### Crystals that contain cadmium: volume per atom and band gap

For 8 crystals that contain cadmium, I give the volume per atom and band gap below. These are calculated values, obtained with LAK as implemented in VASP 6.6.1. Mean atomic masses come from the chemical formulas and are not part of the computed results.

```
crystal                     volume per atom (Å³)  mean atomic mass (u)  band gap (eV)
CdHg3S4 (R3m)                              27.38                   105           0.25
CdPbS2 (P4/mmm)                            24.98                    96           0.00
Mg3Cd3Se5S (P31m)                          27.80                    70           2.14
CdSiSbN (P3m1)                             22.19                    69           0.00
Al2CdSe4 (I-4)                             27.06                    69           2.83
ZrCdO3 (cubic perovskite)                  14.14                    50           0.00
LiCdCl3 (cubic perovskite)                 28.33                    45           3.00
K2CdH4 (I4/mmm)                            16.78                    28           1.94
```

As a rule, the volume per atom is larger where the band gap is larger, with some exceptions. Compare K2CdH4 with CdPbS2: K2CdH4 has the larger band gap (1.94 eV versus 0.00 eV), but a volume per atom (16.78 Å³) that is smaller than that of CdPbS2 (24.98 Å³).